Table of minimum direct gap and effective hole mass for crystals that contain magnesium

Using CP2K at the optB88-vdW level, the minimum direct gap and effective hole mass were obtained for 11 crystals that contain magnesium. They are listed below. The mean atomic mass needs no calculation beyond the formula itself.

| crystal | structure | mean atomic mass (u) | minimum direct gap (eV) | hole mass (mₑ) |
|---|---|---|---|---|
| MgCN2 | R-3m | 16.08 | 4.622 | 1.29 |
| Mg3ZnSi4N8 | P1 | 22.67 | 4.117 | 1.18 |
| Mg5ZnO6 | Cmmm | 23.57 | 3.643 | 0.86 |
| Mg5ZnO6 | P-6m2 | 23.57 | 2.695 | 2.31 |
| Mg4ZrN4 | P-43m | 27.16 | 2.720 | 1.21 |
| MgBrF | P6_3/mmc | 41.07 | 3.535 | 1.71 |
| Mg4As2Se | P-6m2 | 46.58 | 0.389 | 0.43 |
| MgZnSe2 | R3m | 61.91 | 1.391 | 0.30 |
| MgZnSe2 | P-4m2 | 61.91 | 1.567 | 0.32 |
| MgPbS2 | R3m | 73.91 | 1.660 | 0.74 |
| MgZn3Te4 | P3m1 | 91.36 | 1.083 | 0.23 |

Crystals with a higher mean atomic mass mostly have a smaller minimum direct gap. The tendency does not hold for MgPbS2 and Mg4As2Se. Although MgPbS2 has the higher mean atomic mass of the two (73.91 u, 46.58 u), its minimum direct gap of 1.660 eV is larger than the 0.389 eV of Mg4As2Se. The largest minimum direct gap belongs to MgCN2 (4.622 eV) and the smallest to Mg4As2Se (0.389 eV). Crystals that contain selenium (3 of them) have an average minimum direct gap of 1.116 eV, and the others one of 3.009 eV.